In a series of unnamed-code calculations with r2SCAN, the density and mean nearest-neighbour distance were determined for 8 crystals of space group Pmmm that contain gold, and the table summarizes the outcome. The mean atomic mass listed for each crystal follows from its formula alone and does not come from the calculations.

| crystal | density (g/cm³) | mean nearest-neighbour distance (Å) | mean atomic mass (u) |
|---|---|---|---|
| Fe3Ni8Au | 10.07 | 2.479 | 69.50 |
| Mn2AuPd | 11.09 | 2.754 | 103.32 |
| Cu2AuPd6Sn3 | 11.51 | 2.768 | 109.89 |
| CuAgAuSn | 11.65 | 2.888 | 121.77 |
| NiAuPd4Sn2 | 12.02 | 2.785 | 114.85 |
| Cd3Ni3Au2 | 12.17 | 2.719 | 113.41 |
| CoCuAuSn | 12.30 | 2.671 | 109.54 |
| AgAu7 | 17.64 | 2.903 | 185.83 |

The mean nearest-neighbour distance of AgAu7, 2.903 Å, is the largest in the set, whereas that of Fe3Ni8Au, 2.479 Å, is the smallest. On the whole, the mean atomic mass is higher where the mean nearest-neighbour distance is larger, even if not every pair of crystals follows this pattern. One pair that departs from this trend is Mn2AuPd and Cd3Ni3Au2. Although the mean nearest-neighbour distance of Mn2AuPd is larger (2.754 Å compared with 2.719 Å), its mean atomic mass of 103.32 u is lower than the 113.41 u found for Cd3Ni3Au2. The comparison of CuAgAuSn with AgAu7 shows that a similar mean nearest-neighbour distance (2.888 Å and 2.903 Å) can go along with a distinctly different mean atomic mass (121.77 u and 185.83 u).